Band gap and density of crystals of space group I4mm that contain oxygen

The data cover 8 crystals of space group I4mm that contain oxygen. For each one the table gives the band gap and density. We calculated them with rev-vdW-DF2, using VASP 6.6.1.

```
crystal     band gap (eV)  density (g/cm³)
ZnSnPb2O4           1.204             7.30
MgGe2SnO4           0.909             4.72
GeSnO2              0.698             5.74
CuPb3O4             0.454             8.10
MnAsO3              0.000             4.98
La4SnPb3O4          0.000             7.91
ZnCuSn6O8           0.000             5.83
ZnCd2SnO4           0.000             6.34
```

Knowing the density of a crystal here does not help predict its band gap. The density is almost equal for GeSnO2 and ZnCuSn6O8, at 5.74 g/cm³ and 5.83 g/cm³. The band gap is not: 0.698 eV for GeSnO2, 0.000 eV for ZnCuSn6O8. The highest density belongs to CuPb3O4 (8.10 g/cm³). The lowest density belongs to MgGe2SnO4 (4.72 g/cm³).